The table lists 10 crystals of four elements with their volume per atom and maximum atomic spin moment. Every value comes from my PBE calculations in GPAW.

| crystal | structure | volume per atom (Å³) | max. spin moment of an atom (μB) |
|---|---|---|---|
| CsCrP2Te7 | C2 | 39.964 | 2.666 |
| ScIn3Fe2S8 | R-3m | 21.438 | 3.178 |
| CrCu2SnS4 | I-42m | 20.738 | 2.171 |
| Ba2MnSnO6 | P-3m1 | 15.798 | 2.740 |
| MnGaFePt | F-43m | 13.425 | 2.954 |
| MnFeNi2P2 | Pmn2_1 | 11.189 | 2.053 |
| NbV2WO8 | Pmmm | 11.071 | 1.702 |
| HfTiNi2O6 | R3 | 10.873 | 1.584 |
| CoNi2WO6 | R3 | 10.462 | 2.397 |
| CrFeBP | Pmn2_1 | 9.859 | 1.131 |

Where the volume per atom is larger, the maximum atomic spin moment is mostly larger as well. I'd point out CsCrP2Te7 and MnGaFePt as a counterexample. CsCrP2Te7 has a volume per atom of 39.964 Å³ and MnGaFePt one of 13.425 Å³, while their maximum atomic spin moments are 2.666 μB and 2.954 μB, so the maximum atomic spin moment of CsCrP2Te7 is smaller.